The table gives calculated values of the volume per atom and formation energy for 11 crystals of space group R3m. The calculations were done in Quantum ESPRESSO with LDA. The column with the mean atomic mass follows from the formula alone and is not a calculated result.

```json
[
  {"crystal": "VBiC2", "mean atomic mass (u)": 71, "volume per atom (Å³)": 16.29, "formation energy (eV/atom)": 0.981},
  {"crystal": "CdSnN2", "mean atomic mass (u)": 65, "volume per atom (Å³)": 15.21, "formation energy (eV/atom)": 0.141},
  {"crystal": "Fe4CoNiPd2", "mean atomic mass (u)": 69, "volume per atom (Å³)": 11.84, "formation energy (eV/atom)": 0.133},
  {"crystal": "In2SbAs", "mean atomic mass (u)": 107, "volume per atom (Å³)": 30.37, "formation energy (eV/atom)": -0.119},
  {"crystal": "In2TeSe", "mean atomic mass (u)": 109, "volume per atom (Å³)": 30.60, "formation energy (eV/atom)": -0.359},
  {"crystal": "CdHgS2", "mean atomic mass (u)": 94, "volume per atom (Å³)": 24.23, "formation energy (eV/atom)": -0.454},
  {"crystal": "Cs2Tl2Br3F3", "mean atomic mass (u)": 97, "volume per atom (Å³)": 26.99, "formation energy (eV/atom)": -1.870},
  {"crystal": "Cs2Ga2Br3F3", "mean atomic mass (u)": 70, "volume per atom (Å³)": 23.96, "formation energy (eV/atom)": -2.038},
  {"crystal": "Cs2In2Br3F3", "mean atomic mass (u)": 79, "volume per atom (Å³)": 25.90, "formation energy (eV/atom)": -2.060},
  {"crystal": "Cs2Al2Br3F3", "mean atomic mass (u)": 62, "volume per atom (Å³)": 24.47, "formation energy (eV/atom)": -2.266},
  {"crystal": "Al2O3", "mean atomic mass (u)": 20, "volume per atom (Å³)": 8.91, "formation energy (eV/atom)": -3.316}
]
```

Crystals with a larger volume per atom mostly have a higher mean atomic mass as well, although this is a tendency and not a strict rule. Cs2Al2Br3F3 and VBiC2 go against this tendency. Cs2Al2Br3F3 has the larger volume per atom of the two (24.47 Å³ against 16.29 Å³), but its mean atomic mass (62 u) is lower than that of VBiC2 (71 u).

These results do not show whether each crystal can be produced in practice, and some of the structures exist only on paper.